Table of density, formation energy and volume per atom for crystals of space group C2

Each row is one of 12 crystals of space group C2. The columns hold the density, formation energy and volume per atom. We calculated them in MACE 0.3.16 with MACE-MPA-0+D3(BJ).

| crystal | density (g/cm³) | formation energy (eV/atom) | volume per atom (Å³) |
|---|---|---|---|
| KCuH2O2 | 2.6 | -1.092 | 14.3 |
| NaCuH2O2 | 2.9 | -1.082 | 11.3 |
| RbCuH2O2 | 3.2 | -1.077 | 16.0 |
| CsCuH2O2 | 3.5 | -1.076 | 18.2 |
| ZnCdP2O7 | 4.5 | -2.141 | 11.7 |
| Zn2Sn2AsP3 | 4.8 | -0.164 | 23.2 |
| NbBr2O | 4.9 | -1.785 | 22.8 |
| Na2TaNbO6 | 5.1 | -2.662 | 13.6 |
| AlGaCu2Te2Se2 | 5.5 | -0.368 | 24.2 |
| AlIn3Hg2Te8 | 6.2 | -0.264 | 34.3 |
| Zr3Hf3Ge2O16 | 7.6 | -3.249 | 11.0 |
| Hg3TeS2 | 8.4 | -0.163 | 26.2 |

AlIn3Hg2Te8 has the largest volume per atom in the table, at 34.3 Å³. Zr3Hf3Ge2O16 has the smallest volume per atom, at 11.0 Å³. Compare the volume per atom with the formation energy. On the whole, a larger volume per atom comes with a higher formation energy. Compare NbBr2O with NaCuH2O2. The volume per atom is 22.8 Å³ for NbBr2O and 11.3 Å³ for NaCuH2O2. By the tendency, you would expect the opposite of what we find: the formation energy of NbBr2O is lower, -1.785 eV/atom against -1.082 eV/atom.